Here we look at 6 crystals of space group Fm-3m that contain cadmium. For each of them the table gives the Poisson's ratio and density, calculated with PBE in VASP.

```
crystal    Poisson's ratio  density (g/cm³)
NaCd3               0.3742             6.41
Rb2CdHgF6           0.3532             5.22
PrCd3               0.3519             7.96
CsRbCd2F6           0.3108             4.97
Li6CdCl8            0.2580             2.54
Na6CdCl8            0.2552             2.40
```

If we compare the Poisson's ratio with the density, we see a general tendency for a higher Poisson's ratio to come with a higher density. An exception is NaCd3. Its Poisson's ratio (0.3742) is higher than that of PrCd3 (0.3519), while its density (6.41 g/cm³) is lower than that of PrCd3 (7.96 g/cm³). The density of PrCd3, 7.96 g/cm³, is the highest in the table, while that of Na6CdCl8, 2.40 g/cm³, is the lowest. Rb2CdHgF6 and PrCd3 have nearly the same Poisson's ratio (0.3532 and 0.3519), but clearly different densities: 5.22 g/cm³ and 7.96 g/cm³.